## Computed maximum atomic spin moment, Fermi velocity and density of states near the Fermi level of crystals of space group Cmmm

This table holds calculated maximum atomic spin moment, Fermi velocity and density of states near the Fermi level for 10 crystals of space group Cmmm. The calculations used revTPSS and were run in VASP. I took the structures from an earlier relaxation with PBEsol. The mean atomic mass column is derived from the formulas, not from the calculations.

```
crystal  max. spin moment of an atom (μB)  mean atomic mass (u)  mean Fermi velocity (×10⁵ m/s)  DOS within 0.2 eV of the Fermi level (states/eV per atom)
Ni3Pd                               0.755                    71                            2.59                                                        1.4
Ni3Pt                               0.782                    93                            2.65                                                        1.3
InCo2Ni                             1.281                    73                            2.10                                                        1.3
Co2NiRu                             1.441                    69                            2.92                                                        1.3
Co2NiCu                             1.694                    60                            2.90                                                        1.0
Co2NiPt                             1.760                    93                            3.57                                                        0.9
Co2NiPd                             1.808                    71                            3.60                                                        0.9
CoAg                                1.825                    83                            4.19                                                        0.8
FeCo3                               2.502                    58                            3.36                                                        0.9
FeNi3                               2.730                    58                            3.06                                                        1.0
```

Of the crystals in the table, FeNi3 has the largest maximum atomic spin moment, at 2.730 μB, and Ni3Pd has the smallest maximum atomic spin moment, at 0.755 μB. The maximum atomic spin moment and the density of states near the Fermi level tend to move in opposite directions in this set. The tendency does not hold for FeNi3 and Co2NiPt. With 2.730 μB against 1.760 μB, FeNi3 has the larger maximum atomic spin moment, but its density of states near the Fermi level, 1.0 states/eV per atom, is higher than that of Co2NiPt, 0.9 states/eV per atom.